### Table of work function and density of states near the Fermi level for films with (100) faces

Each row is one of 14 films with (100) faces. The columns hold the work function and density of states near the Fermi level. We calculated them in SIESTA with PBE. The structures used here come from an earlier relaxation with PBEsol.

```
crystal        crystal structure    film  work function (eV)  DOS within 0.2 eV of the Fermi level (states/eV per atom)
IrO2(100)                 rutile   6.7 Å                6.17                                                      0.755
Cu3Se2(100)              P-42_1m   6.2 Å                5.21                                                      0.731
Rh2IrSn(100)              I4/mmm   5.9 Å                4.65                                                      0.899
Ag2Pd(100)                  C2/m   9.2 Å                4.59                                                      0.306
NiPtSi2(100)              Pmn2_1   5.2 Å                4.52                                                      0.435
Co2NiCu(100)              I4/mmm   6.9 Å                4.44                                                      1.308
Cu3Sn(100)                  Pmmn   4.3 Å                4.44                                                      0.513
TiNbO4(100)                I-4m2   3.9 Å                3.79                                                      0.375
SrRu2As2(100)             I4/mmm   6.2 Å                3.56                                                      0.587
In2Hg(100)                I4/mmm   3.4 Å                3.54                                                      0.610
ZrHfCu(100)                 I4mm   6.3 Å                3.23                                                      1.204
Zr3Ga2(100)               P4/mbm  14.5 Å                3.22                                                      1.172
CaNiAgP2(100)              I-4m2   8.1 Å                3.21                                                      0.270
La2Sb(100)                I4/mmm   4.6 Å                1.74                                                      1.663
```

La2Sb(100) has the highest density of states near the Fermi level in the table, at 1.663 states/eV per atom. CaNiAgP2(100) has the lowest density of states near the Fermi level, at 0.270 states/eV per atom. The density of states near the Fermi level and the work function do not follow each other in any clear way in this set.